Calculated work function and density of states near the Fermi level of films with (10-10) faces

The work function and density of states near the Fermi level of the 11 films with (10-10) faces in the following table are calculated values, obtained with PBEsol as implemented in GPAW.

```
crystal,crystal structure,film,work function (eV),DOS within 0.2 eV of the Fermi level (states/eV per atom)
LiTiS2(10-10),P-3m1,8.8 Å,4.77,0.4
Nb2C(10-10),CdI2 type,13.5 Å,3.31,0.6
MgSc5Al3(10-10),–,"13 Å, Mg at the surface",4.12,1.1
LuY(10-10),R-3m,7.0 Å,3.21,2.0
TaNbC2(10-10),–,"8 Å, C at the surface",4.67,0.4
InAg3(10-10),P-3m1,7.8 Å,4.33,0.3
LiTa6Ga2C3(10-10),–,"8 Å, Li at the surface",3.48,0.5
NbW2(10-10),CdI2 type,15.6 Å,4.27,0.7
CoNiS2(10-10),P-3m1,11.6 Å,5.35,0.9
CoAg(10-10),R-3m,6.2 Å,4.69,1.1
Nb2CN(10-10),P-3m1,10.4 Å,3.59,0.4
```

- No consistent pattern links the work function to the density of states near the Fermi level among the crystals listed.
- A mean density of states near the Fermi level of 0.5 states/eV per atom is found for the 4 crystals that contain carbon, against 0.9 states/eV per atom for all other entries.
- LiTiS2(10-10) and CoAg(10-10) nearly match in work function, at 4.77 eV and 4.69 eV, but not in density of states near the Fermi level, where they give 0.4 states/eV per atom and 1.1 states/eV per atom.